## Computed substitution energy and maximum atomic spin moment of silicon-doped crystals that contain aluminium

The table below lists substitution energy and maximum atomic spin moment for 6 silicon-doped crystals that contain aluminium, all calculated with PBE in VASP 6.6.1.

| crystal | crystal structure | defect | substitution energy (eV) | max. spin moment of an atom (μB) |
|---|---|---|---|---|
| AlFe | CsCl type | Si-doped, cell of 32 atoms | -0.666 | 1.017 |
| AlGaFeCo | P4mm | Si-doped, cell of 32 atoms | -0.877 | 0.479 |
| Al2O3 | R-3 | Si-doped, cell of 40 atoms | 5.126 | 0.332 |
| AlN | wurtzite | Si-doped, cell of 36 atoms | 8.150 | 0.208 |
| ScAlO3 | R3c | Si-doped, cell of 40 atoms | 3.634 | 0.162 |
| V3Al | Pm-3n | Si-doped, cell of 32 atoms | -1.291 | 0.161 |

- Of all the crystals listed, Si-doped AlFe has the largest maximum atomic spin moment (1.017 μB) and Si-doped V3Al the smallest (0.161 μB).
- Knowing the maximum atomic spin moment of a crystal here tells you little about its substitution energy.
- Although Si-doped ScAlO3 and Si-doped V3Al nearly match in maximum atomic spin moment, at 0.162 μB and 0.161 μB, they are well apart in substitution energy, at 3.634 eV and -1.291 eV.

The defects are neutral, and their energies are for atoms exchanged with the pure elements.